Calculations with revPBE in SIESTA were carried out for 7 films with (11-20) faces, and the resulting density of states near the Fermi level, mean nearest-neighbour distance and work function are collected in the table.

| crystal | crystal structure | film | DOS within 0.2 eV of the Fermi level (states/eV per atom) | mean nearest-neighbour distance (Å) | work function (eV) |
|---|---|---|---|---|---|
| BaSr2La3(11-20) | – | 12 Å, Ba at the surface | 1.9 | 3.788 | 0.88 |
| SrLa(11-20) | – | 12 Å, Sr at the surface | 1.9 | 3.790 | 1.22 |
| Sr2CaLa3(11-20) | – | 12 Å, Ca at the surface | 1.8 | 3.743 | 1.57 |
| NaSr2La3(11-20) | – | 12 Å, Na at the surface | 1.6 | 3.591 | 1.84 |
| ZnCd(11-20) | WC type | 5.8 Å | 0.4 | 2.740 | 3.40 |
| Cd5Ag3Au2(11-20) | – | 8 Å, Au at the surface | 0.4 | 2.877 | 3.66 |
| InAg3(11-20) | P-6m2 | 9.2 Å | 0.3 | 2.922 | 3.65 |

Of the crystals listed, 4 contain lanthanum. Their mean density of states near the Fermi level is 1.8 states/eV per atom, against 0.4 states/eV per atom for the remainder. A larger work function mostly goes together with a lower density of states near the Fermi level in this table. Exceptions exist, such as Cd5Ag3Au2(11-20) compared with InAg3(11-20). The work function of Cd5Ag3Au2(11-20) (3.66 eV) is larger than that of InAg3(11-20) (3.65 eV), but its density of states near the Fermi level (0.4 states/eV per atom) is higher than 0.3 states/eV per atom.